**Results for crystals of space group P6_3/mmc, mean nearest-neighbour distance, minimum direct gap, density and effective electron mass**

For 7 crystals of space group P6_3/mmc, the mean nearest-neighbour distance, minimum direct gap, density and effective electron mass were computed with vdW-DF-cx in SIESTA 5.4.2. The table shows them.

```
crystal,mean nearest-neighbour distance (Å),minimum direct gap (eV),density (g/cm³),electron mass (mₑ)
Na3P,2.903,0.47,1.73,0.1
ScN,2.137,1.10,3.68,0.3
NaNbSe2,2.709,1.26,5.56,0.5
LiNbO2,2.125,1.65,5.71,1.7
Li3P,2.508,2.10,1.41,0.3
ScAgO2,2.088,2.55,5.60,0.6
BN,1.459,3.18,2.38,0.4
```

In most cases, the crystal with the larger effective electron mass also has the higher density. Compare Li3P with Na3P: effective electron mass 0.3 mₑ against 0.1 mₑ, density 1.41 g/cm³ against 1.73 g/cm³. The effective electron mass of Li3P is larger, and still its density is lower. The effective electron mass is largest for LiNbO2 (1.7 mₑ) and smallest for Na3P (0.1 mₑ).